# Values of mean nearest-neighbour distance and formation energy in a set of crystals that contain tantalum

The table lists the mean nearest-neighbour distance and formation energy of 12 crystals that contain tantalum, calculated with PBEsol in GPAW. The mean atomic mass is taken from the formulas. It is not an output of the calculations.

```
crystal             mean nearest-neighbour distance (Å)  mean atomic mass (u)  formation energy (eV/atom)
TaNbAl4 (P2)                                       2.74                 63.63                      -0.166
Ti3Ta2CuRu4 (P4mm)                                 2.64                 97.33                      -0.456
TaNbW2Si8 (Cmm2)                                   2.63                 72.18                      -0.486
TaPtSi4 (Amm2)                                     2.55                 81.39                      -0.222
TaNbAsP (Cm)                                       2.54                 94.94                      -0.870
TiTaNb2Co4 (Amm2)                                  2.53                 81.30                      -0.223
TaNbP2 (Pc)                                        2.51                 83.95                      -1.076
NaLiTa2S6 (Cmmm)                                   2.49                 58.42                      -0.948
Ta3V7C6 (P-62m)                                    2.19                 60.72                      -0.271
Sr2ScTaO6 (P4/mmm)                                 2.13                 49.71                      -3.207
TaRuPb2O6 (P4/mmm)                                 2.12                 79.24                      -1.655
RbNaTa4O12 (F-43m)                                 2.11                 56.90                      -2.445
```

The formation energy is highest for TaNbAl4, at -0.166 eV/atom, and lowest for Sr2ScTaO6, at -3.207 eV/atom. Across the table, a larger mean nearest-neighbour distance and a higher formation energy generally occur together. Exceptions exist. One is TaNbW2Si8, whose mean nearest-neighbour distance of 2.63 Å is larger than the 2.53 Å of TiTaNb2Co4, while its formation energy of -0.486 eV/atom is lower than the -0.223 eV/atom of TiTaNb2Co4. The same kind of exception is seen for TaNbAsP relative to Ta3V7C6. The mean nearest-neighbour distance of TaNbAsP is larger at 2.54 Å versus 2.19 Å, yet its formation energy of -0.870 eV/atom is lower than the -0.271 eV/atom found for Ta3V7C6. The mean formation energy is -2.436 eV/atom among the 3 crystals that contain oxygen and -0.524 eV/atom among the rest.